**Values of work function and density of states near the Fermi level obtained for films with (001) faces**

Calculations with PBEsol in SIESTA gave the work function and density of states near the Fermi level of 11 films with (001) faces, which are collected in the table below. Relaxation of the crystal structures had been carried out beforehand with PBE.

```
crystal	crystal structure	film	work function (eV)	DOS within 0.2 eV of the Fermi level (states/eV per atom)
W(001)	bcc	6.4 Å	3.62	1.2
Ti3Al2Cu(001)	P2/m	20.4 Å	4.22	1.0
FeGe(001)	P2_13	9.3 Å	4.37	0.9
ZrNi(001)	Cmcm	12.2 Å	3.33	0.8
Ni3CuSn2(001)	Immm	19.1 Å	4.38	0.7
GaW4S8(001)	F-43m	14.7 Å	4.64	0.5
FeB(001)	Pnma	4.0 Å	4.73	0.4
NbC(001)	rock salt	4.5 Å	3.23	0.3
Al2Cu3(001)	C2/m	8.6 Å	4.13	0.3
LuScSb2(001)	–	12 Å, Lu at the surface	4.12	0.2
ScBN2(001)	C2/m	9.8 Å	4.45	0.1
```

Across these crystals, the work function varied without any evident pattern with respect to the density of states near the Fermi level. Of the crystals in the table, W(001) had the highest density of states near the Fermi level, at 1.2 states/eV per atom, and ScBN2(001) the lowest, at 0.1 states/eV per atom.